Here are 8 crystals of space group I-4m2. We calculated their mean nearest-neighbour distance and density with MACE-MPA-0, using MACE 0.3.16. Everything is calculated except the mean atomic mass. That one you read off the formula.

| crystal | mean nearest-neighbour distance (Å) | density (g/cm³) | mean atomic mass (u) |
|---|---|---|---|
| CsRbHgPdI6 | 3.0067 | 4.682 | 128.7 |
| ErVO4 | 1.9403 | 5.696 | 47.0 |
| NbFeO4 | 2.0101 | 4.545 | 35.5 |
| TaFeO4 | 1.9995 | 6.477 | 50.1 |
| VFeO4 | 1.9062 | 4.040 | 28.5 |
| Ga3Bi2P | 2.5944 | 6.420 | 109.7 |
| NbCrO4 | 2.0090 | 4.603 | 34.8 |
| Zn5Te2SeS2 | 2.4893 | 4.898 | 72.5 |

Put the mean atomic mass next to the mean nearest-neighbour distance. Mostly, when one goes up, so does the other. But look at ErVO4 and NbCrO4. ErVO4 has the higher mean atomic mass, 47.0 u against 34.8 u. Yet its mean nearest-neighbour distance is smaller: 1.9403 Å against 2.0090 Å. In the series VFeO4 1.9062 Å, NbFeO4 2.0101 Å, TaFeO4 1.9995 Å, only one element changes, going down the group. The mean nearest-neighbour distance doesn't follow a simple trend here.